## Calculated ionisation energy, electron affinity and band gap of films that contain magnesium

Each row of the table is one of 6 films that contain magnesium, with its ionisation energy, electron affinity and band gap as obtained from vdW-DF-cx calculations in SIESTA. The calculations start from structures that were relaxed earlier with PBE.

```
crystal             crystal structure                     film  ionisation energy (eV)  electron affinity (eV)  band gap (eV)
Ca2MgZn3Sb4(10-11)                  –  14 Å, Mg at the surface                   3.322                    2.76            0.6
KMgSb(100)                     P4/nmm                   19.4 Å                   3.368                    2.25            1.1
Mg4ZnS5(100)                     C2/m                   15.9 Å                   4.908                    3.57            1.3
MgZn4CdO6(010)                     Cm                   10.0 Å                   6.396                    4.94            1.5
MgTe(10-10)                    P6_3mc                   12.0 Å                   5.461                    3.50            2.0
MgZn2Te3(11-20)                  P3m1                    6.7 Å                   5.364                    3.19            2.2
```

- As a general tendency, the band gap and the ionisation energy rise together: crystals whose band gap is larger usually have a higher ionisation energy.
- MgZn4CdO6(010) and MgZn2Te3(11-20) are one counterexample. The band gap of MgZn2Te3(11-20) (2.2 eV) is larger than that of MgZn4CdO6(010) (1.5 eV), but the ionisation energy of MgZn2Te3(11-20) (5.364 eV) is lower than that of MgZn4CdO6(010) (6.396 eV).
- Looking at the band gap column, MgZn2Te3(11-20) comes out on top with 2.2 eV and Ca2MgZn3Sb4(10-11) at the bottom with 0.6 eV.